## Crystals of space group P321 that contain oxygen, calculated lattice parameter a and density

The following table contains calculated lattice parameter a and density for 8 crystals of space group P321 that contain oxygen. The calculations used SevenNet-l3i5 as implemented in SevenNet. Values of the mean atomic mass were not calculated but follow from the composition stated in the formula.

| crystal | a (Å) | density (g/cm³) | mean atomic mass (u) |
|---|---|---|---|
| Mg4Ta2O9 | 5.267 | 5.8 | 40.2 |
| TiGeO4 | 5.401 | 2.5 | 30.7 |
| Zr3Hf3O2 | 5.635 | 9.7 | 105.1 |
| Si3GeO8 | 5.130 | 2.4 | 23.7 |
| SiCO4 | 4.450 | 2.5 | 17.3 |
| HfTiO4 | 5.986 | 3.1 | 48.4 |
| SnSiO4 | 5.339 | 2.9 | 35.1 |
| SiGeO4 | 5.166 | 2.6 | 27.5 |

Of the crystals listed, HfTiO4 has the largest lattice parameter a (5.986 Å) and SiCO4 the smallest (4.450 Å). A higher mean atomic mass tends to accompany a larger lattice parameter a, though not in every case. Mg4Ta2O9 and TiGeO4 are one exception. Mg4Ta2O9 has the higher mean atomic mass of the two, 40.2 u compared with 30.7 u, while its lattice parameter a, 5.267 Å, is smaller than that of TiGeO4, 5.401 Å.